This brief collects calculated values of density of states near the Fermi level and work function for 14 films with (10-10) faces that contain titanium. All calculations were done with PBEsol in VASP. The structures used here come from an earlier relaxation with PBE.

| crystal | crystal structure | film | DOS within 0.2 eV of the Fermi level (states/eV per atom) | work function (eV) |
|---|---|---|---|---|
| Ti3TlAg2Ge3(10-10) | – | 12 Å, Tl at the surface | 0.912 | 3.629 |
| Ti2O(10-10) | CdI2 type | 15.5 Å | 0.938 | 3.659 |
| Ti3CN2(10-10) | P-3m1 | 10.5 Å | 0.410 | 3.894 |
| TiWN2(10-10) | P-3m1 | 9.9 Å | 0.373 | 3.912 |
| TiAgGe(10-10) | – | 12 Å, Ag at the surface | 0.834 | 3.919 |
| Ti(10-10) | hcp | 10.2 Å | 1.706 | 3.928 |
| Ti2NbCN2(10-10) | P-3m1 | 5.3 Å | 0.793 | 3.961 |
| TiAl(10-10) | P-3m1 | 7.7 Å | 1.107 | 4.019 |
| ZrTi2N3(10-10) | P-3m1 | 10.7 Å | 0.479 | 4.030 |
| HfTi2N3(10-10) | P-3m1 | 10.7 Å | 0.466 | 4.088 |
| Ti3ZnAg2Ge3(10-10) | – | 12 Å, Zn at the surface | 0.703 | 4.135 |
| TiTaN2(10-10) | P-3m1 | 12.7 Å | 0.595 | 4.178 |
| Ti4Co(10-10) | – | 13 Å, Co at the surface | 1.202 | 4.378 |
| Ti4Ta(10-10) | – | 13 Å, Ta at the surface | 1.435 | 4.727 |

Of all entries, TiWN2(10-10) shows the lowest density of states near the Fermi level, 0.373 states/eV per atom, while Ti(10-10) shows the highest, 1.706 states/eV per atom. The density of states near the Fermi level does not follow the work function in any clear way across this set. The crystals Ti3CN2(10-10) and Ti(10-10) have nearly the same work function (3.894 eV and 3.928 eV), but clearly different values of the density of states near the Fermi level: 0.410 states/eV per atom and 1.706 states/eV per atom.